Computed lattice parameter a and transverse speed of sound for crystals with the zinc-blende structure

For 17 crystals with the zinc-blende structure we calculated the lattice parameter a and transverse speed of sound with MACE-MPA-0+D3(BJ), using MACE. The results are collected in the table below.

| crystal | a (Å) | transverse speed of sound (km/s) |
|---|---|---|
| CdTe | 6.5481 | 1.36 |
| CdSe | 6.1401 | 1.41 |
| CdS | 5.8726 | 1.60 |
| InSb | 6.5266 | 1.73 |
| GaSb | 6.1250 | 2.15 |
| ZnSe | 5.6735 | 2.25 |
| MgSe | 5.9321 | 2.32 |
| AlSb | 6.1396 | 2.44 |
| InP | 5.9223 | 2.46 |
| GaAs | 5.6748 | 2.64 |
| ZnO | 4.5992 | 2.67 |
| BSb | 5.2665 | 3.07 |
| AlAs | 5.6681 | 3.08 |
| GaP | 5.4483 | 3.09 |
| AlP | 5.4405 | 4.28 |
| AlN | 4.3797 | 6.04 |
| SiC | 4.3562 | 7.07 |

In general, the transverse speed of sound tends to be lower where the lattice parameter a is larger. AlSb and CdS depart from this pattern: with 6.1396 Å against 5.8726 Å, AlSb has the larger lattice parameter a, yet its transverse speed of sound of 2.44 km/s is higher than the 1.60 km/s found for CdS. The series CdS 1.60 km/s, CdSe 1.41 km/s, CdTe 1.36 km/s differs only in one element, taken successively down a group, and the transverse speed of sound falls monotonically along it.